We report here the minimum optical phonon frequency, formation energy and band gap of 16 crystals that contain zinc, as calculated at the r2SCAN level in the unnamed plane-wave code.

| crystal | structure | min. optical phonon at Γ (cm⁻¹) | formation energy (eV/atom) | band gap (eV) |
|---|---|---|---|---|
| V2Zn5Fe | P-4m2 | 72 | 0.1113 | 0.00 |
| TiZnCu2S4 | I-42m | 75 | -0.9240 | 0.77 |
| ZnCdTe2 | P3m1 | 20 | -0.5402 | 1.24 |
| Zn2Si | antifluorite | 136 | 0.1139 | 0.00 |
| Y2ZnPt | P4/mmm | 86 | -0.8663 | 0.00 |
| CaMg2ZnCd2O6 | Cm | 65 | -2.0902 | 1.76 |
| Zn2Ge | antifluorite | 129 | 0.0818 | 0.00 |
| ZnCd2Ag | Heusler | 93 | 0.0447 | 0.00 |
| Zn5Cd2S7 | R3m | 29 | -0.9207 | 1.96 |
| Mg2Zn2CdSe5 | I-4m2 | 42 | -1.0644 | 1.99 |
| ZnCd3S4 | P3m1 | 35 | -0.8434 | 1.72 |
| ZnBeS2 | Pmc2_1 | 83 | -1.0944 | 3.70 |
| ZrZnF6 | R-3 | 81 | -3.4860 | 6.64 |
| Zn2GeO3 | P6_3mc | -26 | -1.2439 | 0.73 |
| Na2Zn | I4/mcm | 57 | 0.0393 | 0.00 |
| MgZnSi2O6 | R3 | 158 | -2.6707 | 5.46 |

Crystals that contain magnesium, of which there are 3, show a mean band gap of 3.07 eV, against 1.29 eV for the rest of the table. The formation energy broadly decreases as the band gap increases across the table. The comparison of Zn5Cd2S7 with Zn2GeO3 runs counter to this trend. Although Zn5Cd2S7 has the larger band gap of the two (1.96 eV against 0.73 eV), its formation energy is higher (-0.9207 eV/atom against -1.2439 eV/atom). Where a phonon frequency appears as negative in the table, it corresponds to an imaginary frequency. Such modes imply that the structure, as given, is not stable.